With PW91 in Quantum ESPRESSO, we calculate the mean nearest-neighbour distance, density of states near the Fermi level and work function of 8 single layers and list them below.

| crystal | mean nearest-neighbour distance (Å) | DOS within 0.2 eV of the Fermi level (states/eV per atom) | work function (eV) |
|---|---|---|---|
| VIN | 2.26 | 1.01 | 3.906 |
| TaIN | 2.37 | 0.75 | 3.491 |
| NbIN | 2.38 | 0.85 | 3.636 |
| ReMoS4 | 2.40 | 0.56 | 4.528 |
| ReMoSe4 | 2.52 | 0.48 | 4.340 |
| ReMoTe4 | 2.72 | 0.37 | 4.443 |
| Ga2PbTe4 | 2.91 | 0.26 | 5.053 |
| SnTe2 | 2.98 | 0.52 | 5.190 |

We find the largest mean nearest-neighbour distance for SnTe2, at 2.98 Å, and the smallest mean nearest-neighbour distance for VIN, at 2.26 Å. The mean nearest-neighbour distance and the work function mostly go up together in this table. Compare TaIN and VIN. The mean nearest-neighbour distance of TaIN is larger, 2.37 Å against 2.26 Å, but its work function is smaller: 3.491 eV against 3.906 eV.